Calculated densities for crystals that contain tantalum

This report covers 11 crystals that contain tantalum. Their densities were obtained from PBE calculations carried out with VASP. The mean atomic mass in the table is not a result of the calculations but follows directly from the formula.

| crystal | density (g/cm³) | mean atomic mass (u) |
|---|---|---|
| Ta3Nb2Ru3 (R-3m) | 12.7 | 128.98 |
| Ta3CN2 (Ama2) | 13.7 | 97.15 |
| NaTaN2 (R-3m) | 7.9 | 57.99 |
| Ta2NbSiO8 (P-4m2) | 8.0 | 50.91 |
| ScTa2GaO8 (Cm) | 6.4 | 50.38 |
| TaNbAs2O10 (P4mm) | 5.2 | 41.69 |
| ZrTa (Cmmm) | 11.2 | 136.09 |
| TaNbSbAsO10 (Amm2) | 4.6 | 45.04 |
| Ta3V2CrC6 (P-6) | 9.7 | 64.07 |
| TaSi2 (Cmcm) | 8.7 | 79.04 |
| TaNbAsP (Pmn2_1) | 9.4 | 94.94 |

The density spans the range from 4.6 g/cm³ for TaNbSbAsO10 to 13.7 g/cm³ for Ta3CN2. There is a tendency in the table: a higher mean atomic mass mostly comes with a higher density. The tendency does not hold for ZrTa and Ta3CN2. The mean atomic mass of ZrTa is higher, 136.09 u compared with 97.15 u, but its density, 11.2 g/cm³, is lower than that of Ta3CN2, 13.7 g/cm³. The atoms of ZrTa occupy 20.22 Å³ each on average, against 11.79 Å³ for Ta3CN2. That extra room is enough to make ZrTa less dense, despite its heavier atoms. The mean density is 6.0 g/cm³ among the 4 crystals that contain oxygen and 10.5 g/cm³ among the rest.